# Maximum atomic spin moment and gap between filled and empty levels, calculated for point defects in crystals that contain calcium

Calculated values of maximum atomic spin moment and gap between filled and empty levels are given for 15 point defects in crystals that contain calcium. The calculations used HSE06@PBE in GPAW. Structures come from an earlier relaxation with r2SCAN.

```
crystal    crystal structure                            defect  max. spin moment of an atom (μB)  gap between filled and empty levels (eV)
K2CaC2O6                R-3m                            25% Sr                             0.108                                      1.81
SrCa3F8                Pm-3m                           12.5% O                             0.495                                      2.95
Ca3AsCl3               Pm-3m      Cl vacancy, cell of 27 atoms                             0.022                                      1.07
CaZn3O4                 Amm2                           12.5% N                             0.282                                      2.41
CaH2CClO3               C2/m        La-doped, cell of 32 atoms                             0.092                                      1.30
CsCaH3      cubic perovskite       H vacancy, cell of 39 atoms                             0.029                                      1.18
CaBr2               P4_2/mnm      Br vacancy, cell of 23 atoms                             0.034                                      0.96
CaCl2                   Pnnm                            25% Sb                             0.348                                      1.44
CaMgF4                I4_1md        Au-doped, cell of 24 atoms                             0.647                                      2.61
CaH2                    Pnma  H interstitial, cell of 25 atoms                             0.055                                      0.97
CaCO3                   R-3c        Cl-doped, cell of 40 atoms                             0.242                                      3.00
CaMo2PbO8                I-4                          12.5% Cl                             0.720                                      1.80
CaSeO4                I4_1/a         F-doped, cell of 24 atoms                             0.159                                      1.82
CaMgC2O6                 R-3        Al-doped, cell of 40 atoms                             0.171                                      1.13
CaF2                fluorite       F vacancy, cell of 23 atoms                             0.028                                      1.42
```

The gap between filled and empty levels and the maximum atomic spin moment broadly move together: crystals with a larger gap between filled and empty levels generally have a larger maximum atomic spin moment. Cl-doped CaCO3 and CaMo2PbO8 with 12.5% Cl run against this: Cl-doped CaCO3 has the larger gap between filled and empty levels (3.00 eV against 1.80 eV), yet its maximum atomic spin moment is smaller, 0.242 μB against 0.720 μB. Values of maximum atomic spin moment range from 0.022 μB for the Cl vacancy in Ca3AsCl3 to 0.720 μB for CaMo2PbO8 with 12.5% Cl.